Table contents: mean nearest-neighbour distance and Fermi velocity of 8 crystals of space group P3m1, from PBE calculations performed with GPAW.

```
crystal   mean nearest-neighbour distance (Å)  mean Fermi velocity (×10⁵ m/s)
VGaSiC                                 2.0307                            2.74
Cd2TeO                                 2.3782                            3.58
CoPdGe                                 2.4872                            2.81
ZrSiGe2                                2.5161                            2.02
CoPd                                   2.5403                            3.38
AlCuAg                                 2.6378                            9.40
MnZnTeSe                               2.7577                            3.62
AuPdSnBi                               2.8148                            8.90
```

The data show a general trend of mean nearest-neighbour distance rising with Fermi velocity. For Cd2TeO and ZrSiGe2 the trend does not hold: Cd2TeO has the higher Fermi velocity (3.58 ×10⁵ m/s, 2.02 ×10⁵ m/s for ZrSiGe2), and its mean nearest-neighbour distance of 2.3782 Å is smaller than the 2.5161 Å of ZrSiGe2. The largest mean nearest-neighbour distance is found for AuPdSnBi, the smallest mean nearest-neighbour distance for VGaSiC.